### Table of mean nearest-neighbour distances, crystals that contain nickel

Calculated values of mean nearest-neighbour distances follow for 14 crystals that contain nickel. Method: MACE-MPA-0. Program: MACE. Note on the mass column: it is taken from the formula and was not calculated.

\begin{tabular}{lrrr}
\hline
crystal & structure & mean nearest-neighbour distance (Å) & mean atomic mass (u) \\
\hline
NiAu2PtSi4 & Pm & 2.3739 & 95.0 \\
Mn2Fe3Ni4Pt & P4mm & 2.5400 & 70.7 \\
Co6NiRh & Pmm2 & 2.4723 & 64.4 \\
LaMg2Ni9 & R-3m & 2.5135 & 59.6 \\
Hf4AlNi4Sn & P4/m & 2.6132 & 109.4 \\
Ni3PdB2 & Pm & 2.0611 & 50.7 \\
LiNiO2 & R-3m & 2.0283 & 24.4 \\
CoNiPd & P3m1 & 2.5133 & 74.7 \\
CoNiPd2 & R3m & 2.5793 & 82.6 \\
Al6Co2NiCuPt2 & Pmm2 & 2.5075 & 66.0 \\
La2NiSnO6 & P4/mmm & 2.1366 & 55.1 \\
AlNi6Si & P4/mmm & 2.4729 & 50.9 \\
Hf2Al3Ni & R-3m & 2.6760 & 82.8 \\
La2NiSiO6 & P4/mmm & 2.0011 & 46.1 \\
\hline
\end{tabular}

Hf2Al3Ni has the largest mean nearest-neighbour distance in the table, at 2.6760 Å. La2NiSiO6 has the smallest, at 2.0011 Å. The trend is positive. Crystals whose mean nearest-neighbour distance is larger usually show a higher mean atomic mass. The trend fails for LaMg2Ni9 and NiAu2PtSi4. Of the two, LaMg2Ni9 has the larger mean nearest-neighbour distance, at 2.5135 Å against 2.3739 Å. Yet its mean atomic mass of 59.6 u is lower than the 95.0 u of NiAu2PtSi4.